We calculated the density and volume per atom of 14 crystals of space group Pm with PBEsol, using Quantum ESPRESSO 7.5, and list them in the following table. The mean atomic mass was obtained from the formula of each crystal, not calculated.

| crystal | density (g/cm³) | mean atomic mass (u) | volume per atom (Å³) |
|---|---|---|---|
| Ca4BrClF6 | 3.156 | 32 | 17.09 |
| SiC3N4 | 3.354 | 15 | 7.44 |
| ScAlB2N4 | 3.654 | 19 | 8.50 |
| LiCuBrCl | 3.686 | 46 | 20.93 |
| Ga2InBP4 | 4.278 | 49 | 18.87 |
| YAlGa2As4 | 4.556 | 69 | 25.29 |
| AlIn3As3P | 5.008 | 78 | 26.00 |
| MgZn2CdTe4 | 5.247 | 97 | 30.77 |
| Ga4PN3 | 5.491 | 44 | 13.30 |
| ZnCd3Se4 | 5.601 | 90 | 26.63 |
| YAlIn2N4 | 5.740 | 50 | 14.52 |
| TaNb3P3N | 8.207 | 71 | 14.33 |
| TiW2MoGe8 | 9.630 | 91 | 15.70 |
| CoNiPt2Si4 | 9.792 | 78 | 13.15 |

Across the table, a higher density and a higher mean atomic mass generally occur together. Exceptions exist. One is TaNb3P3N, whose density of 8.207 g/cm³ is higher than the 5.247 g/cm³ of MgZn2CdTe4, while its mean atomic mass of 71 u is lower than the 97 u of MgZn2CdTe4. The lower density of MgZn2CdTe4 comes from the space its atoms occupy: 30.77 Å³ per atom, against 14.33 Å³ for TaNb3P3N. This outweighs their greater mass. The same kind of exception is seen for YAlIn2N4 relative to AlIn3As3P. The density of YAlIn2N4 is higher at 5.740 g/cm³ versus 5.008 g/cm³, yet its mean atomic mass of 50 u is lower than the 78 u found for AlIn3As3P. Although the atoms of AlIn3As3P are heavier, its density is below that of YAlIn2N4. Its volume per atom of 26.00 Å³, compared with 14.52 Å³ for YAlIn2N4, accounts for this. Of all entries, CoNiPt2Si4 has the highest density, at 9.792 g/cm³, and Ca4BrClF6 the lowest density, at 3.156 g/cm³.